Calculations with LAK, performed in VASP, provide the band gaps of 6 crystals of space group P4/mmm, which are shown in the table. Structural relaxation was done separately, with PBEsol, before the properties were calculated. The column for mean atomic mass comes from the chemical formula alone and not from the calculations.

| crystal | band gap (eV) | mean atomic mass (u) |
|---|---|---|
| ScAl2F9 | 6.8 | 22 |
| BaCaZr2O6 | 4.0 | 46 |
| Li2AgN | 0.6 | 34 |
| LiCdCu6 | 0.0 | 63 |
| LiCdAg6 | 0.0 | 96 |
| LiCdAu6 | 0.0 | 163 |

If the table is divided into the 3 crystals that contain cadmium and the others, the mean band gap of the two groups is 0.0 eV and 3.8 eV respectively. A higher mean atomic mass usually goes together with a smaller band gap in this table. Not every pair follows this rule. With 46 u against 34 u, BaCaZr2O6 has a higher mean atomic mass than Li2AgN, but its band gap is larger: 4.0 eV compared with 0.6 eV.